Crystals that contain tantalum, elastic constant C12 and longitudinal speed of sound from calculation

We report calculated elastic constant C12 and longitudinal speed of sound for 13 crystals that contain tantalum. Calculations used PET-OMAD-S in UPET.

```
crystal            C12 (GPa)  longitudinal speed of sound (km/s)
Rb2TaNbO6 (Fm-3m)       89.5                               7.081
Ta3Sb (Pm-3n)          106.3                               4.484
TaNbC (P3m1)           109.5                               5.351
TaP (WC type)          118.5                               5.532
HfTa2SiC4 (P3m1)       120.1                               5.368
HfTaC2 (P-6m2)         139.2                               5.840
HfTaMo2 (P4/mmm)       141.1                               4.065
Ti2TaC2N (P-3m1)       147.0                               7.558
HfTaVN3 (P3m1)         187.2                               5.827
TaW2 (I4/mmm)          192.2                               4.497
TaNbWC3 (P3m1)         199.7                               6.206
TaW7 (Im-3m)           209.3                               4.731
TaNbVC3 (I4mm)         234.9                               7.250
```

No clear relation between elastic constant C12 and longitudinal speed of sound is apparent in this set. TaNbVC3 has the highest elastic constant C12 in the table (234.9 GPa), and Rb2TaNbO6 has the lowest elastic constant C12 (89.5 GPa).